### Crystals of three elements: elastic constant C11 and density

We begin with a table of 11 crystals of three elements and their elastic constant C11 and density. The values come from calculations with PET-OMat-S, carried out in UPET.

```
crystal    structure  C11 (GPa)  density (g/cm³)
Ta2VC3        I4/mmm        563            11.67
Co3Pt2Re3      P-6m2        426            17.13
AlCu3Pt4      I4/mmm        267            14.88
Fe3Ge2Pb      P6/mmm        199             9.08
YCrGe3      P6_3/mmc        136             6.53
Cu2AuSn3       P-3m1        101             9.05
Al4GaCu5      P4/mmm         93             6.12
CdZnS2          P3m1         88             4.35
Zr2HfZn      Heusler         81             8.65
InCu2Sb       P4/mmm         70             8.11
GaIn3Bi4       P-43m         42             6.69
```

There is a tendency in the table for the elastic constant C11 to be higher where the density is higher. We should not read too much into this tendency. For Zr2HfZn the density is 8.65 g/cm³ and for YCrGe3 it is 6.53 g/cm³, so Zr2HfZn has the higher density. Its elastic constant C11, however, is lower, at 81 GPa against 136 GPa. Among the crystals in the table, Co3Pt2Re3 has the highest density (17.13 g/cm³), and CdZnS2 has the lowest density (4.35 g/cm³).